Calculated surface energy, mean nearest-neighbour distance and density of states near the Fermi level of films with (10-10) faces

The table below lists the surface energy, mean nearest-neighbour distance and density of states near the Fermi level of 12 films with (10-10) faces, all calculated with PBE in CP2K 2026.2.

| crystal | crystal structure | film | surface energy (J/m²) | mean nearest-neighbour distance (Å) | DOS within 0.2 eV of the Fermi level (states/eV per atom) |
|---|---|---|---|---|---|
| TaN(10-10) | P-62m | 16.6 Å | 2.745 | 2.08 | 0.249 |
| PdTe2(10-10) | CdI2 type | 7.1 Å | 0.320 | 2.70 | 0.283 |
| WN(10-10) | NiAs type | 9.8 Å | 1.097 | 2.15 | 0.296 |
| TiWN2(10-10) | P-3m1 | 9.8 Å | 1.195 | 2.05 | 0.370 |
| MoC(10-10) | NiAs type | 10.0 Å | 2.202 | 2.15 | 0.413 |
| NbN(10-10) | NiAs type | 12.8 Å | 2.275 | 2.19 | 0.432 |
| Al(10-10) | hcp | 9.8 Å | 0.830 | 2.82 | 0.500 |
| NiS(10-10) | NiAs type | 9.0 Å | 0.494 | 2.34 | 0.755 |
| CoAuAs2(10-10) | P-3m1 | 6.7 Å | 0.567 | 2.43 | 0.759 |
| NiSb(10-10) | NiAs type | 6.9 Å | 0.811 | 2.55 | 0.963 |
| Ti(10-10) | hcp | 7.6 Å | 2.016 | 2.81 | 1.770 |
| Sc(10-10) | hcp | 8.6 Å | 1.221 | 3.14 | 2.005 |

In general, the mean nearest-neighbour distance is larger where the density of states near the Fermi level is higher, with some exceptions. The comparison of NbN(10-10) with PdTe2(10-10) runs against this pattern. Although NbN(10-10) has a higher density of states near the Fermi level (0.432 states/eV per atom versus 0.283 states/eV per atom), its mean nearest-neighbour distance of 2.19 Å is smaller than that of PdTe2(10-10) (2.70 Å). NiSb(10-10) also departs from the tendency. Its density of states near the Fermi level of 0.963 states/eV per atom is higher than the 0.500 states/eV per atom of Al(10-10), yet its mean nearest-neighbour distance, 2.55 Å, is smaller than that of Al(10-10), which is 2.82 Å. In this set, Sc(10-10) stands at the top in mean nearest-neighbour distance, with 3.14 Å, and TiWN2(10-10) at the bottom, with 2.05 Å.